# Calculated work function, mean nearest-neighbour distance and surface energy of films that contain lead

The table below lists the work function, mean nearest-neighbour distance and surface energy of 9 films that contain lead, as calculated with PBE in Quantum ESPRESSO 7.5.

```
crystal         crystal structure    film  work function (eV)  mean nearest-neighbour distance (Å)  surface energy (J/m²)
Si6SnPb(11-20)                R3m   4.1 Å                4.73                                 2.46                   0.64
GePb(110)             zinc blende   9.1 Å                4.31                                 2.78                   0.49
CdPtPb(100)                P4/nmm   7.1 Å                4.00                                 2.79                   0.53
Pb3Se2S(11-20)              P-3m1   6.5 Å                4.32                                 2.90                   0.51
Mg2Pb(111)           antifluorite  12.0 Å                3.40                                 2.94                   0.39
MgPb3(11-20)                P-6m2   5.3 Å                3.86                                 3.18                   0.35
Sr2Pb3(100)                P4/mbm   8.4 Å                3.27                                 3.28                   0.50
LaPb3(111)             Cu3Au type   5.7 Å                3.41                                 3.42                   0.51
PbBi(110)                  P4/mmm  15.0 Å                3.92                                 3.43                   0.35
```

The work function and the mean nearest-neighbour distance move in opposite directions in most cases, though not in every pair of crystals. One departure concerns PbBi(110) and Mg2Pb(111). With a work function of 3.92 eV, PbBi(110) exceeds Mg2Pb(111) (3.40 eV), while its mean nearest-neighbour distance, at 3.43 Å, is larger than that of Mg2Pb(111), at 2.94 Å. Of the crystals listed, PbBi(110) has the largest mean nearest-neighbour distance, at 3.43 Å, and Si6SnPb(11-20) the smallest mean nearest-neighbour distance, at 2.46 Å.